**Ionisation energy, electron affinity and band gap of films that contain zinc: calculated values**

Each row of the table is one of 7 films that contain zinc. The columns give ionisation energy, electron affinity and band gap, calculated with PBEsol and the program CP2K. The geometries used here come from an earlier relaxation with HSE06.

```
crystal	crystal structure	film	ionisation energy (eV)	electron affinity (eV)	band gap (eV)
Zn2GeSnAs4(100)	I-4	8.6 Å	4.7	4.51	0.24
ZnAl4As4Se(11-20)	R3m	8.0 Å	5.3	4.04	1.25
MgZn2P2(11-20)	P-3m1	3.9 Å	5.2	3.90	1.33
ZnCd4Te4Se(100)	I-4m2	9.0 Å	5.2	3.88	1.35
TaZn2N3(100)	Cmc2_1	14.6 Å	5.7	3.41	2.24
Sr2ZnBiP(010)	P2_1/m	6.7 Å	3.9	3.19	0.69
SrZnO2(010)	Pnma	5.0 Å	4.1	2.97	1.14
```

The ionisation energy and the band gap go roughly hand in hand here. A higher ionisation energy generally comes with a larger band gap. An example against the trend is ZnAl4As4Se(11-20) compared with ZnCd4Te4Se(100). With 5.3 eV against 5.2 eV, ZnAl4As4Se(11-20) has the higher ionisation energy. Its band gap, however, is smaller: 1.25 eV against 1.35 eV. Look at the column for the band gap. Its largest entry, 2.24 eV, is that of TaZn2N3(100). Its smallest entry, 0.24 eV, is that of Zn2GeSnAs4(100).